# Table of crystals that contain niobium with computed density, volume per atom and formation energy

We computed density, volume per atom and formation energy with revPBE in Quantum ESPRESSO for 16 crystals that contain niobium, and the table gives the results. Unlike the other columns, the mean atomic mass needs no calculation, since the formula fixes it. Not every crystal in this list is known to be makeable, and some exist only on paper. Calculations of this kind cannot settle that.

```
crystal     structure  density (g/cm³)  volume per atom (Å³)  formation energy (eV/atom)  mean atomic mass (u)
NbMoCN           P3m1             8.21                 10.87                       -0.37                    54
NbWCN            P3m1            11.53                 10.90                       -0.33                    76
TiNbCN           P3m1             6.28                 11.03                       -0.75                    42
HfNbC2         P4/mmm            10.23                 11.99                       -0.79                    74
Hf2NbC2N         P3m1            11.22                 12.03                       -1.04                    81
NbSiC          P4/nmm             6.07                 12.12                       -0.09                    44
NbWC           P4/nmm            12.01                 13.31                       -0.38                    96
NbAlC          P4/nmm             5.43                 13.44                       -0.27                    44
Ba2TiNbO6       Fm-3m             6.16                 13.79                       -2.82                    51
TiNbCu2          Pmmm             7.45                 14.92                        0.01                    67
Nb3AlPtMo3         R3             9.86                 16.59                       -0.26                    99
Nb3AlPtW3          R3            13.06                 16.72                       -0.16                   132
Nb3Os           Pm-3n            11.24                 17.32                       -0.27                   117
Nb3Ir           Pm-3n            11.26                 17.36                       -0.43                   118
NbAl             R-3m             5.67                 17.57                       -0.11                    60
Nb3Sb           Pm-3n             8.88                 18.73                       -0.28                   100
```

The highest density in the table belongs to Nb3AlPtW3 (13.06 g/cm³), the lowest to NbAlC (5.43 g/cm³). There is a clear tendency in the table for a higher mean atomic mass to come with a higher density. The tendency does not hold for Nb3Sb compared with NbWCN. Although the mean atomic mass of Nb3Sb is higher, at 100 u against 76 u, its density of 8.88 g/cm³ is lower than the 11.53 g/cm³ of NbWCN. Nb3Sb is less dense than NbWCN even though its atoms are heavier. The reason is that they take up more room, 18.73 Å³ per atom against 10.90 Å³.